For 12 crystals that contain nitrogen, the table gives the minimum direct gap, transverse speed of sound and phonon-limited electron mobility at 300 K as calculated with PBEsol. The calculations were run in Quantum ESPRESSO. The mobility also draws on other calculations: HSE06 bands from VASP, and GGA electron–phonon couplings from Quantum ESPRESSO. The mean atomic mass is taken from the formula of each crystal and does not come from the calculations.

```
crystal    structure  mean atomic mass (u)  minimum direct gap (eV)  transverse speed of sound (km/s)  electron mobility at 300 K (cm²/(V s))
Y2InN3         P-3m1                    56                    1.915                              3.75                                  196.24
YScIn2N4         R3m                    52                    1.341                              3.94                                  197.36
Zr2SN2         P-3m1                    49                    1.575                              3.86                                  206.21
Sc2AlInN4        R3m                    36                    1.530                              4.94                                  226.79
AlB3N4         P-4m2                    14                    3.322                              8.48                                  352.70
Sc2GaN3        P-3m1                    34                    1.949                              4.73                                  382.88
AlB2PN2        I-4m2                    18                    1.103                              7.20                                  513.25
ScInN2         P-4m2                    47                    1.929                              2.89                                  596.54
AlB3N4         P-43m                    14                    3.474                              8.42                                  745.56
ScGaN2           R3m                    36                    2.316                              3.40                                  813.90
ScIn2N3        P-3m1                    53                    1.216                              3.89                                 1101.42
BN          wurtzite                    12                    8.208                             10.54                                 2473.91
```

At 10.54 km/s, the transverse speed of sound of BN is the highest in this set, while ScInN2 has the lowest transverse speed of sound, 2.89 km/s. As a general tendency, the transverse speed of sound and the mean atomic mass move in opposite directions: crystals whose transverse speed of sound is higher usually have a lower mean atomic mass. This does not hold for YScIn2N4 and ScGaN2. Although YScIn2N4 has the higher transverse speed of sound of the two (3.94 km/s against 3.40 km/s), its mean atomic mass is higher, at 52 u against 36 u.